# Computed volume per atom and formation energy of crystals that contain silver

We calculated the volume per atom and formation energy of 14 crystals that contain silver with PBEsol in the unnamed plane-wave code. The table gives the values.

```
crystal,structure,volume per atom (Å³),formation energy (eV/atom)
ScAlCuAgS4,I-4,20.37,-0.97
InAgPBr,P2/m,21.74,-0.19
AlAgHg2Te4,I-42m,32.10,-0.22
ZnAgF3,cubic perovskite,12.68,-1.67
Sr2MgIn3Ag2,I4mm,24.70,-0.23
AgMo,CsCl type,16.02,0.94
In4Ag,I4/mmm,23.20,0.00
EuHfAgWO6,F-43m,12.75,-2.40
CuAg3Br4,P-43m,26.93,-0.36
CuAg3Pd2Sn2,Pm,16.52,-0.20
BaAgP,P6_3/mmc,25.04,-0.78
Ag4S3,R-3m,17.96,0.06
Cu2AgSn,Pmn2_1,15.33,0.03
LiAl3Ag2Te6,P31m,26.11,-0.34
```

The values did not reveal any clear link between the volume per atom and the formation energy. In this set, the formation energy was highest for AgMo, with 0.94 eV/atom, and lowest for EuHfAgWO6, with -2.40 eV/atom.